## Films with (10-11) faces, computed net spin moment per atom, density of states near the Fermi level, work function and surface energy

For 10 films with (10-11) faces, the net spin moment per atom, density of states near the Fermi level, work function and surface energy were calculated in VASP 6.6.1 with PBEsol. The results are tabulated here.

| crystal | crystal structure | film | net moment per atom (μB) | DOS within 0.2 eV of the Fermi level (states/eV per atom) | work function (eV) | surface energy (J/m²) |
|---|---|---|---|---|---|---|
| Co6Ir(10-11) | R-3 | 4.2 Å | 1.599 | 1.39 | 4.4 | 2.9 |
| CoRh(10-11) | R-3m | 4.5 Å | 1.149 | 1.34 | 5.0 | 2.5 |
| AlGaFe3(10-11) | R-3m | 4.2 Å | 1.237 | 0.90 | 4.5 | 2.1 |
| Ni2Pt(10-11) | P-3m1 | 8.5 Å | 0.559 | 1.62 | 5.2 | 2.4 |
| CrB2(10-11) | P6/mmm | 3.9 Å | 0.237 | 0.49 | 5.2 | 2.1 |
| Ni4Pd(10-11) | R-3m | 4.4 Å | 0.659 | 1.82 | 5.0 | 2.3 |
| Co2Ni2Cu(10-11) | R-3m | 4.2 Å | 0.975 | 1.32 | 4.8 | 2.6 |
| Fe2Ni3(10-11) | R-3m | 4.3 Å | 1.536 | 1.31 | 4.7 | 2.7 |
| Ni3Au2(10-11) | R-3m | 7.0 Å | 0.355 | 1.40 | 5.1 | 1.5 |
| Ni(10-11) | R-3m | 10.5 Å | 0.655 | 1.83 | 5.1 | 2.4 |

A larger net spin moment per atom mostly goes with a smaller work function in this table. Compare CoRh(10-11) and Co2Ni2Cu(10-11): net spin moment per atom 1.149 μB against 0.975 μB, work function 5.0 eV against 4.8 eV. Despite the larger net spin moment per atom, CoRh(10-11) has the larger work function.